### Crystals that contain tellurium and their calculated density and band gap

This table reports calculated density and band gap for 15 crystals that contain tellurium. The calculations were made with r2SCAN in VASP 6.6.1.

```
crystal         structure  density (g/cm³)  band gap (eV)
Rb2Te        antifluorite            3.164            2.3
GaBiTeS2             Imm2            4.699            1.2
Ag2Te                Cmcm            7.113            0.5
WTeO6              P6/mmm            5.787            0.8
HfTiTe2Se2           P2/m            6.384            0.0
MgAg2SnTe4          I-42m            5.369            0.4
Cd5HgTe3Se3            Cm            5.954            0.3
Cd3SnTe4             Imma            6.918            0.0
In6TeSe2S12          I4/m            4.233            1.8
NiTeSe               P3m1            7.116            0.0
CaMgTe4            P2_1/c            4.858            1.7
MgZn5Te6            P-31m            6.393            0.0
Zr6VTe2             P-62m            7.253            0.0
TlMo6Te8              R-3            7.586            0.0
Pb4Te3Se             Pmmm            7.979            0.7
```

Where one crystal has a larger band gap than another, its density is in most cases lower. Pb4Te3Se does not fit this tendency: its band gap is larger than that of HfTiTe2Se2 (0.7 eV against 0.0 eV), yet its density is higher (7.979 g/cm³ against 6.384 g/cm³).